Band gaps of crystals that contain indium

Tabulated are calculated band gaps (mBJ, VASP) for 6 crystals that contain indium. Geometries come from an earlier relaxation with PBE. The mean atomic mass is not a calculated result but follows from the formula.

```
crystal	structure	mean atomic mass (u)	band gap (eV)
ScAl2InO6	R3	31.0	5.4
Al2GaInN4	I-42m	36.8	2.8
InAlN2	I-42d	42.5	2.3
Zn4GaInO7	P6_3/mmc	42.9	2.7
Ga2InN3	R3	49.4	1.8
In2SbAs	P-4m2	106.6	0.0
```

Where the band gap is larger, the mean atomic mass is usually lower. The trend does not hold for Zn4GaInO7 and InAlN2: with a larger band gap (2.7 eV against 2.3 eV), Zn4GaInO7 has a higher mean atomic mass (42.9 u against 42.5 u).